## Density of states near the Fermi level, work function and maximum atomic spin moment of films with (110) faces

So we have 6 films with (110) faces. For each, the table shows the density of states near the Fermi level, work function and maximum atomic spin moment, calculated with r2SCAN. The code was the unnamed code. The structures weren't relaxed with the same method. That was done beforehand with PBE.

```
crystal            crystal structure                     film  DOS within 0.2 eV of the Fermi level (states/eV per atom)  work function (eV)  max. spin moment of an atom (μB)
Mn4Al6Co5Ni5(110)                  –  10 Å, Mn at the surface                                                        0.5               4.680                             3.759
Fe3CoB2(110)                    Fmm2                    5.4 Å                                                        0.6               4.076                             2.870
FeCo3B2(110)                    Fmm2                    5.5 Å                                                        0.6               4.458                             2.852
Fe2NiRu(110)                  P4/mmm                    8.4 Å                                                        0.7               4.784                             3.275
Fe3Si(110)                     Fm-3m                    9.9 Å                                                        0.7               4.747                             2.849
Co(110)                          fcc                    8.7 Å                                                        0.9               4.557                             2.073
```

Which crystal has the largest maximum atomic spin moment? That's Mn4Al6Co5Ni5(110), at 3.759 μB. The smallest belongs to Co(110), at 2.073 μB. Now compare the maximum atomic spin moment with the density of states near the Fermi level. A larger maximum atomic spin moment mostly comes with a lower density of states near the Fermi level. Here's an exception. The maximum atomic spin moment of Fe2NiRu(110), 3.275 μB, is larger than the 2.852 μB of FeCo3B2(110). Even so, the density of states near the Fermi level of Fe2NiRu(110) is higher: 0.7 states/eV per atom, where FeCo3B2(110) has 0.6 states/eV per atom.